Calculated band gaps of crystals of space group P3m1

For 10 crystals of space group P3m1, the table gives the band gaps as we calculate them with AM05, using Elk. All structures have already been relaxed with PBE, and we use them as they are. The mean atomic mass does not come from the calculations: it follows from the formula.

\begin{tabular}{lrr}
\hline
crystal & mean atomic mass (u) & band gap (eV) \\
\hline
InAlN2 & 42.45 & 0.9 \\
In2SbP & 95.59 & 0.0 \\
YScAlN3 & 33.81 & 0.3 \\
InAlSb2 & 96.33 & 0.2 \\
ScAlInN3 & 38.13 & 1.6 \\
MgZnO2 & 30.42 & 1.8 \\
YScGaN3 & 40.93 & 0.8 \\
AlGa2N3 & 34.74 & 2.2 \\
ZnHgS2 & 82.52 & 0.4 \\
YScInN3 & 48.45 & 1.1 \\
\hline
\end{tabular}

Sorting the rows by mean atomic mass shows that the band gap mostly drops along the way, so a higher mean atomic mass tends to mean a smaller band gap. The tendency does not hold for YScInN3 and YScAlN3. Although YScInN3 has the higher mean atomic mass of the two, 48.45 u against 33.81 u, its band gap of 1.1 eV is larger than the 0.3 eV of YScAlN3. Going down the group in the series YScAlN3 0.3 eV, YScGaN3 0.8 eV, YScInN3 1.1 eV, the band gap increases at every step. In2SbP gives the smallest band gap we find in this table, 0.0 eV, while AlGa2N3 gives the largest band gap, 2.2 eV.